Computed distance to the site's neighbours, change in volume per atom and maximum gap near the Fermi level: point defects in crystals that contain oxygen

Using the unnamed code with r2SCAN+rVV10, we computed distance to the site's neighbours, change in volume per atom and maximum gap near the Fermi level for 10 point defects in crystals that contain oxygen. The values follow.

| crystal | crystal structure | defect | mean distance to neighbours (Å) | change in volume (%) | max. gap near the Fermi level (eV) |
|---|---|---|---|---|---|
| Sr2NbAlO6 | Fm-3m | Pb-doped, cell of 40 atoms | 2.1692 | 5.502 | 2.082 |
| Mg2VO3 | Immm | S-doped, cell of 36 atoms | 2.2995 | 4.437 | 2.036 |
| Y2O3 | P-3m1 | Se-doped, cell of 45 atoms | 2.7409 | 3.591 | 3.967 |
| SrO2 | Cmcm | 12.5% Ba | 2.6364 | 2.986 | 2.880 |
| AlAgO2 | Pna2_1 | Ge-doped, cell of 32 atoms | 1.7546 | 1.768 | 1.058 |
| BiFeO3 | R3c | P-doped, cell of 40 atoms | 2.2346 | 0.979 | 1.783 |
| MoO3 | P2_1/m | Cd-doped, cell of 32 atoms | 2.1918 | 0.805 | 0.947 |
| Al2PbO4 | Ama2 | Ge-doped, cell of 42 atoms | 1.7511 | 0.379 | 4.141 |
| LiNbO3 | R3c | Al-doped, cell of 40 atoms | 1.9223 | -0.245 | 3.530 |
| SrLu2O4 | Cmcm | Ca-doped, cell of 28 atoms | 2.4835 | -1.293 | 3.387 |

The maximum gap near the Fermi level and the change in volume per atom show no clear relation in this table. With 4.141 eV, Ge-doped Al2PbO4 tops the table in maximum gap near the Fermi level. At the bottom is Cd-doped MoO3, with 0.947 eV.